Calculated substitution energy and maximum gap near the Fermi level for zinc-doped crystals

Here are calculated substitution energy and maximum gap near the Fermi level for 6 zinc-doped crystals. The calculations were done with LDA in SIESTA 5.4.2.

| crystal | crystal structure | defect | substitution energy (eV) | max. gap near the Fermi level (eV) |
|---|---|---|---|---|
| CdAs2 | I4_122 | Zn-doped, cell of 24 atoms | 0.172 | 0.304 |
| YScAl2N4 | P2/m | Zn-doped, cell of 32 atoms | 3.309 | 0.768 |
| AlIn3P4 | R3m | Zn-doped, cell of 32 atoms | 1.414 | 1.142 |
| Ba2AlSbO6 | Fm-3m | Zn-doped, cell of 40 atoms | 5.435 | 1.311 |
| Mg4GeSnO8 | P3m1 | Zn-doped, cell of 28 atoms | 3.029 | 2.291 |
| LiAlO2 | R-3m | Zn-doped, cell of 64 atoms | 5.854 | 5.345 |

Where the maximum gap near the Fermi level is larger, the substitution energy is usually higher too. Zn-doped AlIn3P4 does not fit the trend. Compared with Zn-doped YScAl2N4, its maximum gap near the Fermi level is larger (1.142 eV against 0.768 eV), while its substitution energy is lower (1.414 eV against 3.309 eV). Substitution energy ranges from 0.172 eV for Zn-doped CdAs2 up to 5.854 eV for Zn-doped LiAlO2. All defects here are neutral. Their energies refer to exchanging atoms with the pure elements.